The table below lists minimum direct gap and effective electron mass for 13 crystals that contain oxygen, calculated with AM05 in Quantum ESPRESSO 7.5. Before the calculations, each structure was relaxed with PBEsol. Unlike the other columns, mean atomic mass follows from the formula alone.

| crystal | structure | minimum direct gap (eV) | mean atomic mass (u) | electron mass (mₑ) |
|---|---|---|---|---|
| CaPbC2O6 | R-3 | 4.222 | 37 | 1.20 |
| Al2GaInO6 | R3 | 3.330 | 33 | 0.29 |
| CaSO4 | Cmcm | 6.718 | 23 | 0.53 |
| LuYO3 | I4/mcm | 2.595 | 62 | 0.99 |
| YAlO3 | Imma | 4.376 | 33 | 0.78 |
| NaLiTa2O6 | R3 | 4.606 | 49 | 2.41 |
| Na2TaNbO6 | R3 | 2.626 | 42 | 0.61 |
| NaLaMoO5 | P4/nmm | 3.112 | 42 | 6.65 |
| Si2GeO6 | C222 | 4.719 | 25 | 0.54 |
| Si2GeO6 | C2 | 4.913 | 25 | 0.53 |
| KLiTa2O6 | R3 | 4.597 | 50 | 2.66 |
| LuScO3 | I4/mcm | 1.480 | 54 | 1.38 |
| TaSbO5 | I4mm | 1.999 | 55 | 0.91 |

Minimum direct gap and mean atomic mass tend to move in opposite directions: where minimum direct gap is larger, mean atomic mass is usually lower. Compare NaLiTa2O6 and Al2GaInO6: NaLiTa2O6 has the larger minimum direct gap (4.606 eV, 3.330 eV), yet its mean atomic mass of 49 u is higher than that of Al2GaInO6, 33 u.